# Densities of states near the Fermi level for a set of crystals that contain aluminium

For 11 crystals that contain aluminium, the densities of states near the Fermi level were calculated with AM05, using Elk 10.4.9, and are given in the following table. All calculations use structures relaxed beforehand with PBEsol. The mean atomic mass given in the table is not a result of the calculations but follows directly from the chemical formula.

| crystal | structure | DOS within 0.2 eV of the Fermi level (states/eV per atom) | mean atomic mass (u) |
|---|---|---|---|
| LiAlGe | half-Heusler | 0.030 | 36 |
| AlB2 | P6/mmm | 0.125 | 16 |
| Al2NiCu | P4/mmm | 0.234 | 44 |
| TiTaAlC | P-3m1 | 0.272 | 67 |
| Be3Al | P-6m2 | 0.320 | 14 |
| Al2NiRu | P4/mmm | 0.357 | 53 |
| AlTlCu | Fmmm | 0.376 | 98 |
| SrAlSn | P-6m2 | 0.381 | 78 |
| ScTaAl2As2 | F222 | 0.442 | 72 |
| AlCuIr | half-Heusler | 0.452 | 94 |
| AlRu | CsCl type | 0.778 | 64 |

A higher density of states near the Fermi level goes, as a rule, with a higher mean atomic mass. Of AlRu and AlTlCu, it is AlRu that has the higher density of states near the Fermi level (0.778 states/eV per atom, against 0.376 states/eV per atom for AlTlCu). Its mean atomic mass, however, is lower: 64 u against 98 u.